# Calculated volume per atom, formation energy, density and band gap of crystals that contain gallium

Calculated values of the volume per atom, formation energy, density and band gap for 8 crystals that contain gallium are summarized below. The calculations used PBEsol as implemented in VASP 6.6.1.

| crystal | structure | volume per atom (Å³) | formation energy (eV/atom) | density (g/cm³) | band gap (eV) |
|---|---|---|---|---|---|
| AlGa4In3Sb8 | Cm | 30.910 | -0.0691 | 5.45 | 0.00 |
| Al2Ga3InAs4P2 | Pm | 22.738 | -0.3558 | 4.50 | 0.86 |
| Ga4As3P | P-4m2 | 21.998 | -0.3311 | 5.04 | 0.73 |
| GaRu2 | P6_3/mmc | 13.716 | 0.0773 | 10.97 | 0.00 |
| AlGaNi2 | Heusler | 11.771 | -0.5567 | 7.55 | 0.00 |
| V2GaBiO8 | P-1 | 11.456 | -2.0667 | 6.14 | 1.70 |
| Ga3InN4 | P4/mmm | 10.341 | -0.0410 | 7.63 | 0.00 |
| MgZnAl3GaO8 | R3m | 9.729 | -2.7008 | 4.49 | 3.89 |

A higher formation energy is mostly accompanied by a smaller band gap in this set, though not in every case. Ga4As3P runs against this trend. Its formation energy is higher than that of AlGaNi2 (-0.3311 eV/atom against -0.5567 eV/atom), yet its band gap is larger (0.73 eV against 0.00 eV). Calculations with PBEsol usually underestimate band gaps relative to measurement.